### Volume per atom, density, band gap and formation energy of crystals of space group Pnma

PBE calculations in VASP 6.6.1 supply the volume per atom, density, band gap and formation energy for the 11 crystals of space group Pnma of this table.

```
crystal  volume per atom (Å³)  density (g/cm³)  band gap (eV)  formation energy (eV/atom)
Ba2Sn                    45.0             4.83          0.000                      -0.606
MoGe2                    16.0             8.32          0.000                      -0.158
ZrNbP                    17.5             6.79          0.000                      -0.855
MnNiP                    11.4             7.04          0.000                      -0.578
TiNiGe                   14.0             7.06          0.000                      -0.673
LaSeBr                   28.1             5.86          1.587                      -1.999
Na2Te                    29.9             3.22          1.613                      -0.908
LiNbO3                   10.7             4.58          2.223                      -2.532
PbZrO3                   14.4             7.98          2.705                      -2.500
SrI2                     45.0             4.20          3.813                      -1.839
CaF2                     12.9             3.34          7.464                      -3.879
```

In most cases, a crystal with a higher formation energy has a smaller band gap. SrI2 has a higher formation energy than LiNbO3 (-1.839 eV/atom against -2.532 eV/atom). Its band gap, at 3.813 eV, is nevertheless larger than the 2.223 eV of LiNbO3.